The values of minimum direct gaps in this table are calculated, not measured. They come from WC runs in SIESTA for 10 crystals that contain aluminium. All calculations start from structures that had been relaxed with HSE06. The column of mean atomic mass comes from the formula, not from the calculations.

```
crystal    structure  mean atomic mass (u)  minimum direct gap (eV)
ZnAl4As4S        R3m                 50.51                    1.497
Al4GaAsP4         Cm                 37.65                    1.764
BaTiAl2O6        R32                 33.52                    1.814
ZrAl2PbO6        R32                 44.84                    2.831
BaZrAl2O6        R32                 37.85                    3.127
BaHfAl2O6        R32                 46.58                    3.228
SrZrAl2O6        R32                 32.88                    3.588
CaZrAl2O6        R32                 28.13                    3.756
NbAlO4          C2/m                 30.65                    3.828
Al2O3           R-3c                 20.39                    6.234
```

Where the minimum direct gap is larger, the mean atomic mass is mostly lower. Compare BaHfAl2O6 with Al4GaAsP4. The minimum direct gap of BaHfAl2O6 is larger, at 3.228 eV versus 1.764 eV. Its mean atomic mass, at 46.58 u versus 37.65 u, is higher all the same. In the series BaTiAl2O6 1.814 eV, BaZrAl2O6 3.127 eV, BaHfAl2O6 3.228 eV, one element moves down its group of the periodic table. The minimum direct gap rises at each step.